For 14 crystals of four elements, the table gives the volume per atom, band gap and density that the unnamed code yields at the r2SCAN+D4 level. We derive the mean atomic mass from the formula, not from the calculations.

```
crystal               volume per atom (Å³)  band gap (eV)  mean atomic mass (u)  density (g/cm³)
KNa2AgO2 (I4mm)                       18.0            2.2                    37              3.5
MgZn3Cd2O6 (P31m)                     13.1            1.1                    45              5.7
Mg4ZnCdSe6 (P3m1)                     25.9            2.1                    62              4.0
Zn2GaPN4 (I-4)                        10.5            2.9                    36              5.7
Ag4Bi4Se7S (R3m)                      24.2            0.5                   116              8.0
Al4TeSe2S (P3m1)                      25.8            1.1                    53              3.4
Zn2GaIn3O8 (R-3m)                     12.0            2.1                    48              6.6
MgCdHg3S5 (Imm2)                      24.9            0.8                    90              6.0
AlInCd2O5 (P6_3/mmc)                  13.0            0.8                    50              6.3
Cu3AsSeS3 (R3m)                       18.7            0.0                    55              4.9
In2CuAsSe2 (I-4m2)                    25.6            0.0                    88              5.7
Be2GaCuS4 (I-42m)                     16.2            2.5                    35              3.6
Ga4TeSe2S (P3m1)                      25.3            1.1                    75              4.9
AgBiPI (R3m)                          26.8            0.3                   119              7.3
```

A higher mean atomic mass tends to go with a larger volume per atom in this set. One exception involves Ag4Bi4Se7S and Mg4ZnCdSe6. The mean atomic mass of Ag4Bi4Se7S is higher (116 u against 62 u), but its volume per atom is smaller (24.2 Å³ against 25.9 Å³).